The table below lists 19 crystals of three elements with their mean nearest-neighbour distance, bulk modulus, transverse speed of sound and band gap. All of these values come from r2SCAN calculations run in the unnamed code.

| crystal | structure | mean nearest-neighbour distance (Å) | bulk modulus (GPa) | transverse speed of sound (km/s) | band gap (eV) |
|---|---|---|---|---|---|
| WMoN2 | P-6m2 | 2.17 | 376 | 3.64 | 0.00 |
| Si3Sn3N8 | Imm2 | 1.90 | 234 | 4.40 | 1.99 |
| ScWO4 | Cmmm | 1.97 | 221 | 3.66 | 0.00 |
| TiTaSi4 | F222 | 2.53 | 170 | 4.47 | 0.00 |
| TiTaSi4 | P2/c | 2.53 | 170 | 4.45 | 0.00 |
| Y2CuO4 | I4/mmm | 2.10 | 161 | 3.39 | 0.00 |
| Al3AsN2 | I-4m2 | 2.02 | 143 | 4.44 | 0.00 |
| Ga3AsN2 | I-4m2 | 2.07 | 133 | 3.43 | 0.00 |
| ScIn3C3 | P6_3/mmc | 2.28 | 125 | 3.38 | 0.62 |
| ZnCd5O6 | P31m | 2.10 | 112 | 1.72 | 0.23 |
| BaTiS3 | cubic perovskite | 2.61 | 80 | 3.20 | 0.00 |
| GaIn6P7 | R3 | 2.49 | 71 | 2.81 | 1.16 |
| BaTiSe3 | cubic perovskite | 2.74 | 66 | 2.34 | 0.00 |
| MgCd3S4 | P-43m | 2.49 | 60 | 2.09 | 2.12 |
| Mg3CdS4 | P-43m | 2.46 | 60 | 2.68 | 3.29 |
| Ga2In5Sb7 | R3m | 2.76 | 45 | 2.05 | 0.00 |
| In4Bi3As | P-43m | 2.79 | 40 | 1.64 | 0.00 |
| KLuTe2 | R-3m | 3.16 | 32 | 1.91 | 1.71 |
| KGdTe2 | R-3m | 3.23 | 29 | 1.90 | 1.40 |

The transverse speed of sound spans from 1.64 km/s for In4Bi3As up to 4.47 km/s for TiTaSi4 (F222). Roughly speaking, the crystals that have the higher transverse speed of sound are also the ones with the higher bulk modulus, though there are exceptions. Mg3CdS4 and ZnCd5O6 go against the trend. Mg3CdS4 has the higher transverse speed of sound of the two (2.68 km/s versus 1.72 km/s), but its bulk modulus of 60 GPa is lower than the 112 GPa we get for ZnCd5O6.